## Crystals of two elements compared by maximum atomic spin moment, density of states near the Fermi level and Fermi velocity

We calculate the maximum atomic spin moment, density of states near the Fermi level and Fermi velocity of 10 crystals of two elements with r2SCAN in the unnamed plane-wave code and collect the values in the table below.

\begin{tabular}{lrrr}
\hline
crystal & max. spin moment of an atom (μB) & DOS within 0.2 eV of the Fermi level (states/eV per atom) & mean Fermi velocity (×10⁵ m/s) \\
\hline
NdSe (rock salt) & 3.380 & 1.48 & 1.855 \\
VTe2 (CdI2 type) & 1.592 & 0.65 & 2.182 \\
TiCu (NiAs type) & 0.742 & 0.96 & 2.242 \\
AlRu3 (Fm-3m) & 1.617 & 0.85 & 2.613 \\
CrN (rock salt) & 2.487 & 0.30 & 2.628 \\
CrS (NiAs type) & 3.728 & 0.42 & 2.825 \\
FeRu (CsCl type) & 3.191 & 1.07 & 3.121 \\
Co2W (CdI2 type) & 1.650 & 0.79 & 3.380 \\
ZrV (Cmmm) & 1.719 & 1.34 & 3.786 \\
NiPd (R-3m) & 1.036 & 0.54 & 5.070 \\
\hline
\end{tabular}

CrS has the largest maximum atomic spin moment in the table, 3.728 μB, and TiCu the smallest, 0.742 μB. Knowing the maximum atomic spin moment tells us little about the density of states near the Fermi level here.